Each of the 6 films that contain nitrogen in the table has its mean nearest-neighbour distance and work function listed, as calculated with PBE in VASP 6.6.1.

| crystal | crystal structure | film | mean nearest-neighbour distance (Å) | work function (eV) |
|---|---|---|---|---|
| FeN(110) | – | 9 Å, Fe at the surface | 1.80 | 5.0 |
| MoN(11-20) | WC type | 5.7 Å | 2.09 | 4.3 |
| TaN(10-10) | – | 8 Å, Ta at the surface | 2.09 | 4.3 |
| Ta2WN3(11-20) | – | 9 Å, W at the surface | 2.15 | 4.8 |
| ScInN2(010) | C2/m | 8.2 Å | 2.19 | 4.2 |
| Zr3CN2(001) | I4/mmm | 14.0 Å | 2.27 | 2.5 |

Crystals with a larger mean nearest-neighbour distance mostly have a smaller work function. Compare Ta2WN3(11-20) with MoN(11-20). With 2.15 Å, Ta2WN3(11-20) has a larger mean nearest-neighbour distance than MoN(11-20) (2.09 Å), and still its work function of 4.8 eV is larger than that of MoN(11-20), which is 4.3 eV.